Below are 11 point defects in crystals that contain oxygen with their density of states near the Fermi level and maximum atomic spin moment, each calculated with PBEsol using the unnamed plane-wave code.

<table>
<tr><th>crystal</th><th>crystal structure</th><th>defect</th><th>DOS within 0.4 eV of the Fermi level (states/eV per atom)</th><th>max. spin moment of an atom (μB)</th></tr>
<tr><td>Sr2TiFeO6</td><td>P4/mmm</td><td>Sn-doped, cell of 40 atoms</td><td>0.176</td><td>2.6</td></tr>
<tr><td>TiTa2O6</td><td>C2/m</td><td>8.33% N</td><td>0.485</td><td>0.3</td></tr>
<tr><td>MnCuO2</td><td>C2/m</td><td>Mg-doped, cell of 36 atoms</td><td>0.291</td><td>3.2</td></tr>
<tr><td>Ti2MnFeO6</td><td>R3</td><td>Zr-doped, cell of 40 atoms</td><td>0.419</td><td>3.8</td></tr>
<tr><td>Sr2AlMoO6</td><td>Fm-3m</td><td>O interstitial, cell of 41 atoms</td><td>0.280</td><td>0.3</td></tr>
<tr><td>Ba2FeBiO6</td><td>Fm-3m</td><td>H interstitial, cell of 31 atoms</td><td>0.358</td><td>2.2</td></tr>
<tr><td>CaNi3O4</td><td>Pm-3n</td><td>P-doped, cell of 32 atoms</td><td>0.430</td><td>0.1</td></tr>
<tr><td>MgFe4GeO8</td><td>F-43m</td><td>O vacancy (next to 3 Fe and 1 Mg), cell of 27 atoms</td><td>0.487</td><td>3.6</td></tr>
<tr><td>Ba2ZrRuO6</td><td>P4/mmm</td><td>Sr-doped, cell of 40 atoms</td><td>0.379</td><td>0.6</td></tr>
<tr><td>MnO2</td><td>P4_2/mnm</td><td>O interstitial, cell of 25 atoms</td><td>0.327</td><td>2.1</td></tr>
<tr><td>Fe2O3</td><td>R-3c</td><td>16.7% F</td><td>0.680</td><td>3.4</td></tr>
</table>

There is no evident relation between density of states near the Fermi level and maximum atomic spin moment in these data. TiTa2O6 with 8.33% N and the O vacancy in MgFe4GeO8 have nearly the same density of states near the Fermi level (0.485 states/eV per atom and 0.487 states/eV per atom) but clearly different maximum atomic spin moment: 0.3 μB against 3.6 μB. The density of states near the Fermi level ranges from 0.176 states/eV per atom for Sn-doped Sr2TiFeO6 to 0.680 states/eV per atom for Fe2O3 with 16.7% F.